## Computed density and band gap of crystals that contain phosphorus

I ran r2SCAN calculations in VASP 6.6.1 for 6 crystals that contain phosphorus, and the table gives the density and band gap that came out of them. The column for mean atomic mass needs no calculation. It follows from the formula of each crystal.

| crystal | density (g/cm³) | band gap (eV) | mean atomic mass (u) |
|---|---|---|---|
| In7Sb3P4 (R3m) | 5.17 | 0.000 | 92 |
| CdSiP2 (P-4m2) | 3.96 | 0.741 | 51 |
| ZnBeGeSnP4 (I-4) | 4.05 | 1.241 | 49 |
| Al2InP3 (Imm2) | 3.29 | 1.844 | 44 |
| Ga4Bi2SbP (I-42m) | 6.33 | 0.000 | 106 |
| YSc2P3 (P4/mmm) | 3.70 | 0.000 | 45 |

Of all the crystals here, Ga4Bi2SbP has the highest density (6.33 g/cm³), while Al2InP3 has the lowest (3.29 g/cm³). On the whole, the mean atomic mass is higher where the density is higher, though not in every case. Compare ZnBeGeSnP4 with CdSiP2. Although ZnBeGeSnP4 has the higher density, 4.05 g/cm³ against 3.96 g/cm³, its mean atomic mass of 49 u is lower than that of CdSiP2, 51 u.